Tabulated formation energy, density and mean nearest-neighbour distance for crystals of space group P6_3mc that contain carbon

Each of the 8 crystals of space group P6_3mc that contain carbon in the table has been treated with PBE+D3(BJ) in VASP 6.6.1, and the formation energy, density and mean nearest-neighbour distance given there are the results of these calculations.

| crystal | formation energy (eV/atom) | density (g/cm³) | mean nearest-neighbour distance (Å) |
|---|---|---|---|
| GePb2C | 1.05 | 8.1 | 2.456 |
| TaBiC2 | 0.79 | 9.4 | 2.126 |
| NbBiC2 | 0.84 | 7.3 | 2.121 |
| TaSbC2 | 0.68 | 7.7 | 2.099 |
| NbSbC2 | 0.73 | 5.7 | 2.097 |
| Si2GeC | 0.35 | 3.9 | 2.036 |
| GeC | 0.34 | 5.9 | 1.979 |
| TaPC2 | 0.33 | 8.5 | 1.859 |

Where the formation energy is higher, the mean nearest-neighbour distance is usually larger too. Counter to this trend, the formation energy of NbBiC2 (0.84 eV/atom) is higher than that of TaBiC2 (0.79 eV/atom), and yet the mean nearest-neighbour distance of NbBiC2 (2.121 Å) is smaller than that of TaBiC2 (2.126 Å). Of the crystals listed, GePb2C has the highest formation energy, at 1.05 eV/atom, and TaPC2 the lowest, at 0.33 eV/atom.